**Crystals of space group Cmcm and their mean nearest-neighbour distance, Young's modulus and transverse speed of sound**

For 13 crystals of space group Cmcm, the mean nearest-neighbour distance, Young's modulus and transverse speed of sound were calculated with SevenNet-l3i5. The calculations were run in SevenNet, and the results are collected in the table below.

\begin{tabular}{lrrr}
\hline
crystal & mean nearest-neighbour distance (Å) & Young's modulus (GPa) & transverse speed of sound (km/s) \\
\hline
Fe2Ni & 2.4766 & 108 & 2.172 \\
ThFeSe3 & 2.5720 & 93 & 2.004 \\
Sb3N5 & 2.0730 & 177 & 3.256 \\
ZrSi & 2.6152 & 159 & 3.350 \\
InCuAu & 2.7371 & 40 & 1.081 \\
ZnGe2O5 & 1.8836 & 162 & 3.356 \\
CaIrS2O & 2.2815 & 80 & 2.219 \\
MgHf2O5 & 2.0262 & 167 & 2.989 \\
YSc2In2N5 & 2.2963 & 237 & 3.899 \\
Ru2Re & 2.6822 & 263 & 2.520 \\
ZnSi2O5 & 1.7413 & 192 & 4.159 \\
Cu2S & 2.2180 & 35 & 1.566 \\
HfCo2SiGe & 2.3635 & 129 & 2.219 \\
\hline
\end{tabular}

Crystals with a higher transverse speed of sound tend to have a higher Young's modulus as well. The tendency does not hold for ZnGe2O5 and Ru2Re. Of the two, ZnGe2O5 has the higher transverse speed of sound, at 3.356 km/s compared with 2.520 km/s. Its Young's modulus, however, is lower: 162 GPa compared with 263 GPa.

The tendency is broken once more by ZrSi in comparison with MgHf2O5. Of the two, ZrSi shows the higher transverse speed of sound, 3.350 km/s as opposed to 2.989 km/s. Its Young's modulus of 159 GPa is lower than that of MgHf2O5, which is 167 GPa. The Young's modulus ranges from 35 GPa for Cu2S to 263 GPa for Ru2Re.